The table below lists the calculated outward shift of the neighbours, maximum shift of a host atom, density of states near the Fermi level and defect formation energy of 9 sulfur vacancies, obtained with PBE+D3(BJ) in the unnamed code.

| crystal | crystal structure | defect | mean outward shift of neighbours (Å) | max. shift of a host atom (Å) | DOS within 0.4 eV of the Fermi level (states/eV per atom) | defect formation energy (eV) |
|---|---|---|---|---|---|---|
| NbWSe2S2 | P3m1 | S vacancy (next to 3 W), cell of 23 atoms | −0.04 | 0.0 | 0.436 | 3.93 |
| VWS4 | P-6m2 | S vacancy (next to 3 W), cell of 23 atoms | −0.04 | 0.0 | 0.343 | 3.47 |
| NbWMo2S8 | Imm2 | S vacancy (site 4 of 4), cell of 23 atoms | −0.05 | 0.1 | 0.237 | 3.32 |
| NbMoS4 | P-6m2 | S vacancy (next to 3 Nb), +3% biaxial strain in the (0001) plane, cell of 23 atoms | 0.15 | 0.4 | 0.248 | 2.81 |
| ZrHf2Nb2S10 | Cm | S vacancy (site 4 of 10), cell of 29 atoms | 0.29 | 0.3 | 0.265 | 2.79 |
| Ta2PdSe3S3 | Cm | S vacancy (site 3 of 3), cell of 26 atoms | −0.01 | 0.3 | 0.204 | 2.64 |
| TiReMo2S8 | Pmm2 | S vacancy (next to 1 Mo and 2 Ti), cell of 23 atoms | 0.13 | 0.3 | 0.378 | 2.57 |
| Zr2TeS3 | P3m1 | S vacancy (site 1 of 3), cell of 23 atoms | 0.26 | 1.0 | 0.454 | 2.12 |
| GeSeS | P2/m | S vacancy, cell of 23 atoms | 0.26 | 0.3 | 0.231 | 0.85 |

Among these crystals, the S vacancy in ZrHf2Nb2S10 has the largest outward shift of the neighbours at 0.29 Å, while the S vacancy in NbWMo2S8 has the smallest at −0.05 Å. Looking down the table, the crystals with a larger maximum shift of a host atom mostly show a larger outward shift of the neighbours as well. The S vacancy in NbMoS4 does not fit this tendency: its maximum shift of a host atom is larger than that of the S vacancy in ZrHf2Nb2S10 (0.4 Å against 0.3 Å), yet its outward shift of the neighbours is smaller (0.15 Å against 0.29 Å). On average, the outward shift of the neighbours comes to −0.04 Å for the 3 crystals that contain tungsten and to 0.18 Å for the others. Here the defects carry no charge, and their energies assume that atoms are exchanged with the pure elements.